Crystals of four elements, calculated band gap and effective electron mass

Listed below are 12 crystals of four elements with their band gap and effective electron mass, as computed with LDA in SIESTA 5.4.2. The crystal structures were relaxed beforehand with PBE, a different method from the one used for these values. Unlike the other columns, the mean atomic mass is obtained directly from the formula and not from the calculations. The band gaps given here were calculated with LDA, which tends to yield values smaller than those measured.

```json
[
  {"crystal": "MgCd3HgTe5 (Imm2)", "band gap (eV)": 0.422, "mean atomic mass (u)": 120.0, "electron mass (mₑ)": 0.043},
  {"crystal": "Tl2CdSnTe4 (I-42m)", "band gap (eV)": 0.318, "mean atomic mass (u)": 143.8, "electron mass (mₑ)": 0.166},
  {"crystal": "MgZnSn2O6 (Pmc2_1)", "band gap (eV)": 1.314, "mean atomic mass (u)": 42.3, "electron mass (mₑ)": 0.200},
  {"crystal": "In2SiGeO7 (Imma)", "band gap (eV)": 1.165, "mean atomic mass (u)": 40.2, "electron mass (mₑ)": 0.208},
  {"crystal": "ScInCdO4 (Imma)", "band gap (eV)": 1.716, "mean atomic mass (u)": 48.0, "electron mass (mₑ)": 0.245},
  {"crystal": "K4BeAsP (R3m)", "band gap (eV)": 0.820, "mean atomic mass (u)": 38.8, "electron mass (mₑ)": 0.258},
  {"crystal": "KSn2BiO6 (Amm2)", "band gap (eV)": 0.553, "mean atomic mass (u)": 58.1, "electron mass (mₑ)": 0.302},
  {"crystal": "K3TaNb2O9 (P4mm)", "band gap (eV)": 1.340, "mean atomic mass (u)": 41.9, "electron mass (mₑ)": 0.399},
  {"crystal": "TaAg2AsO6 (R-3)", "band gap (eV)": 1.105, "mean atomic mass (u)": 56.8, "electron mass (mₑ)": 0.508},
  {"crystal": "ZrSnSe2S2 (P222_1)", "band gap (eV)": 1.341, "mean atomic mass (u)": 72.0, "electron mass (mₑ)": 0.566},
  {"crystal": "BaSrTi2O6 (Amm2)", "band gap (eV)": 1.725, "mean atomic mass (u)": 41.7, "electron mass (mₑ)": 0.601},
  {"crystal": "LiPC2O6 (R32)", "band gap (eV)": 2.672, "mean atomic mass (u)": 15.8, "electron mass (mₑ)": 2.095}
]
```

- The band gap is largest for LiPC2O6, at 2.672 eV, and smallest for Tl2CdSnTe4, at 0.318 eV.
- The table shows a tendency for the effective electron mass to rise with the band gap.
- Although MgZnSn2O6 has a larger band gap than KSn2BiO6 (1.314 eV and 0.553 eV), its effective electron mass of 0.200 mₑ is smaller than the 0.302 mₑ of KSn2BiO6.
- The 8 crystals in the table that contain oxygen differ in mean band gap from the others: 1.449 eV compared with 0.725 eV.